# Densities of states near the Fermi level of crystals that contain carbon from calculation

The following table gives calculated values of densities of states near the Fermi level for 7 crystals that contain carbon. The calculations were carried out in SIESTA 5.4.2 at the WC level. As a preliminary step, the crystal structures had been relaxed with PBE, and these structures were then used unchanged. The mean atomic mass is included for comparison. It follows from the formula and is not an outcome of the calculations.

```
crystal    structure  DOS within 0.2 eV of the Fermi level (states/eV per atom)  mean atomic mass (u)
Si5C3            R3m                                                       0.19                    22
Si2GeC           R3m                                                       0.21                    35
TiTa3NbC5       Imm2                                                       0.31                    74
Ti3CN2          Immm                                                       0.36                    31
Hf2Ti2CN3       Pmm2                                                       0.36                    63
CdCuC2O6         R-3                                                       0.47                    30
CaNi3C         Pm-3m                                                       1.02                    46
```

At the upper end of the density of states near the Fermi level values stands CaNi3C with 1.02 states/eV per atom, and at the lower end stands Si5C3 with 0.19 states/eV per atom. The values of density of states near the Fermi level give no useful indication of the mean atomic mass within this set of crystals. Calculations of this kind do not show whether all of these crystals can actually be made, and some of them exist only on paper.